Calculations with PET-OMat-S in UPET supplied the transverse speed of sound and mean nearest-neighbour distance shown for the 11 crystals of four elements in this table.

<table>
<tr><th>crystal</th><th>structure</th><th>transverse speed of sound (km/s)</th><th>mean nearest-neighbour distance (Å)</th></tr>
<tr><td>LaLuB4C4</td><td>P4/m</td><td>4.2</td><td>1.77</td></tr>
<tr><td>Si8GeSn2C</td><td>Cm</td><td>3.4</td><td>2.29</td></tr>
<tr><td>Al6Co2Ni3Cu</td><td>Cm</td><td>3.3</td><td>2.47</td></tr>
<tr><td>TiMn2Co4Sb</td><td>P4/nmm</td><td>3.1</td><td>2.56</td></tr>
<tr><td>Al6Sb3AsP2</td><td>Cm</td><td>3.0</td><td>2.48</td></tr>
<tr><td>Ga2InAsP2</td><td>Cc</td><td>2.9</td><td>2.44</td></tr>
<tr><td>GaInB6Sb8</td><td>Amm2</td><td>2.8</td><td>2.36</td></tr>
<tr><td>ScZr5GaTe2</td><td>Amm2</td><td>2.6</td><td>2.86</td></tr>
<tr><td>Ga6BSb4As3</td><td>R3m</td><td>2.5</td><td>2.48</td></tr>
<tr><td>Zn5TeSeS3</td><td>R3m</td><td>2.4</td><td>2.41</td></tr>
<tr><td>HfTaSiC</td><td>R3m</td><td>1.9</td><td>2.34</td></tr>
</table>

The transverse speed of sound and the mean nearest-neighbour distance show no clear relation in this table. The highest transverse speed of sound in the set belongs to LaLuB4C4 (4.2 km/s), and the lowest belongs to HfTaSiC (1.9 km/s).